# Formation energy, volume per atom and density of states near the Fermi level of crystals that contain molybdenum

Below are formation energy, volume per atom and density of states near the Fermi level of 15 crystals that contain molybdenum. They come from LAK calculations run in VASP 6.6.1.

| crystal | formation energy (eV/atom) | volume per atom (Å³) | DOS within 0.2 eV of the Fermi level (states/eV per atom) |
|---|---|---|---|
| HfW2MoSi5 (Cm) | -0.138 | 14.79 | 0.0 |
| TaW6Mo (R-3m) | -0.048 | 16.45 | 0.3 |
| TaMoN2 (P6_3/mmc) | -0.656 | 10.67 | 0.3 |
| ZrMoCN (R3m) | -0.766 | 11.63 | 0.4 |
| TaW2Mo (F-43m) | -0.098 | 16.74 | 0.4 |
| TiMo3N4 (P-3m1) | -0.729 | 10.21 | 0.4 |
| W3Mo2 (I4/mmm) | 0.003 | 16.22 | 0.4 |
| NbIr6Mo (P-6m2) | -0.526 | 15.06 | 0.5 |
| Ti2NiMo (Heusler) | -0.236 | 15.08 | 0.5 |
| TaWMoP3 (R3) | -0.614 | 15.16 | 0.5 |
| TiMo2 (cubic Laves) | 0.017 | 17.50 | 0.5 |
| Mo3Sn (Pm-3n) | 0.097 | 17.24 | 0.6 |
| Ga2Mo3 (P4/mbm) | 0.024 | 15.81 | 0.7 |
| VMoC2 (P-3m1) | -0.079 | 10.16 | 0.8 |
| NbVMo2 (F-43m) | -0.053 | 16.35 | 0.9 |

The formation energy and the volume per atom tend to rise together. VMoC2 and TaWMoP3 go against the tendency. The formation energy is higher for VMoC2, at -0.079 eV/atom against -0.614 eV/atom. Its volume per atom is still smaller, at 10.16 Å³ against 15.16 Å³. The 3 crystals that contain nitrogen have a mean volume per atom of 10.84 Å³. The others average 15.55 Å³.